### Overview of crystals of two elements with calculated band gap and volume per atom

This table gives calculated values, not measured ones: the band gap and volume per atom of 6 crystals of two elements, obtained with r2SCANh in the unnamed code. We take the mean atomic mass from the formula, not from the calculations.

```
crystal  structure  band gap (eV)  mean atomic mass (u)  volume per atom (Å³)
SiSn          P3m1           1.05                    73                 27.00
SiC           P3m1           2.69                    20                 10.28
Sc2O3         C2/m           5.30                    28                 11.97
Gd2O3         R-3c           5.10                    72                 15.28
Ga2O3         R-3c           4.59                    37                  9.54
Sc2Se3        C2/m           1.64                    65                 24.28
```

A larger volume per atom tends to go with a higher mean atomic mass in this table. The tendency does not hold between SiC and Ga2O3: the volume per atom is 10.28 Å³ for SiC and 9.54 Å³ for Ga2O3, but the mean atomic mass is 20 u for SiC and 37 u for Ga2O3, so SiC has the lower mean atomic mass. Among the 3 crystals that contain oxygen, the mean volume per atom is 12.26 Å³, against 20.52 Å³ for all other entries. SiSn has the largest volume per atom in the table, at 27.00 Å³, and Ga2O3 the smallest, at 9.54 Å³.